**Elastic constant C44, lattice parameter a and elastic constant C13 of crystals with the wurtzite structure**

This entry lists 11 crystals with the wurtzite structure together with their elastic constant C44, lattice parameter a and elastic constant C13, which I obtained from MACE-MPA-0 calculations in MACE 0.3.16.

| crystal | C44 (GPa) | a (Å) | C13 (GPa) |
|---|---|---|---|
| ZnO | 35.11 | 3.2836 | 94.09 |
| CdO | 19.27 | 3.6842 | 77.24 |
| BeO | 101.09 | 2.7143 | 73.12 |
| SiC | 128.11 | 3.1073 | 52.46 |
| BP | 81.37 | 3.1947 | 42.83 |
| InP | 26.49 | 4.2181 | 37.12 |
| SiGe | 41.86 | 3.9386 | 35.41 |
| MgSe | 16.90 | 4.2622 | 32.82 |
| CdSe | 11.23 | 4.4124 | 25.84 |
| BeTe | 29.77 | 4.0295 | 25.75 |
| InBi | 11.53 | 4.7941 | 23.07 |

In this set the lattice parameter a is smallest for BeO (2.7143 Å) and largest for InBi (4.7941 Å). There is a tendency for the lattice parameter a to be smaller in crystals whose elastic constant C44 is higher, but it does not hold for every pair. Compare BeTe with CdO: the first has the higher elastic constant C44 (29.77 GPa against 19.27 GPa) and still the larger lattice parameter a (4.0295 Å against 3.6842 Å).